Computed lattice parameter a and elastic constant C11 for crystals with the half-Heusler structure

Collected here are the lattice parameter a and elastic constant C11 of 11 crystals with the half-Heusler structure. None of the values is taken from experiment, since each was obtained in a PBEsol calculation with ABINIT.

| crystal | a (Å) | C11 (GPa) |
|---|---|---|
| CsRbO | 6.875 | 65 |
| HfPtGe | 6.106 | 230 |
| ZrPtGe | 6.134 | 225 |
| ZrCoAs | 5.770 | 298 |
| TiCoBi | 5.956 | 247 |
| YPdBi | 6.630 | 142 |
| YNiBi | 6.395 | 183 |
| HfNiSi | 5.728 | 293 |
| TiCoAs | 5.538 | 303 |
| YPtBi | 6.653 | 159 |
| HfNiGe | 5.792 | 270 |

Crystals with a larger lattice parameter a tend to have a lower elastic constant C11, although the trend is not strict. Not all crystals follow the trend, as ZrCoAs and HfNiSi show. The lattice parameter a is larger for ZrCoAs (5.770 Å versus 5.728 Å), but the elastic constant C11 of ZrCoAs, 298 GPa, is higher than that of HfNiSi, 293 GPa.